Crystals that contain sodium compared by band gaps

We calculated the band gaps of 12 crystals that contain sodium with LDA (VWN). The calculations used FLEUR. The table gives the results. The structures come from an earlier relaxation with r2SCAN. The mean atomic mass comes from the chemical formula, not from the calculations.

```
crystal,band gap (eV),mean atomic mass (u)
Ba3NaN (P6_3/mmc),0.00,90
NaZnSb (P4/nmm),0.00,70
NaBiO3 (R-3c),0.48,56
NaLiBi2O6 (R32),0.58,54
NaBiS2 (I4_1/amd),0.78,74
NaNbO3 (R3m),2.37,33
Na3LiI4 (Pm-3m),3.47,73
Na2LaYO4 (C2/m),3.81,42
NaLaHf2O6 (I-42m),3.82,61
Rb2NaInF6 (Fm-3m),5.30,42
NaAsF6 (R-3),5.48,26
NaScF4 (R-3m),6.14,24
```

Band gap and mean atomic mass mostly run in opposite directions. A larger band gap usually comes with a lower mean atomic mass. Compare Na3LiI4 with NaBiO3. The band gap of Na3LiI4 is larger, at 3.47 eV against 0.48 eV. But its mean atomic mass is higher, at 73 u against 56 u. Another exception involves NaLaHf2O6 and NaNbO3. NaLaHf2O6 has the larger band gap, with 3.82 eV compared with 2.37 eV for NaNbO3. Even so, its mean atomic mass of 61 u is higher than the 33 u of NaNbO3.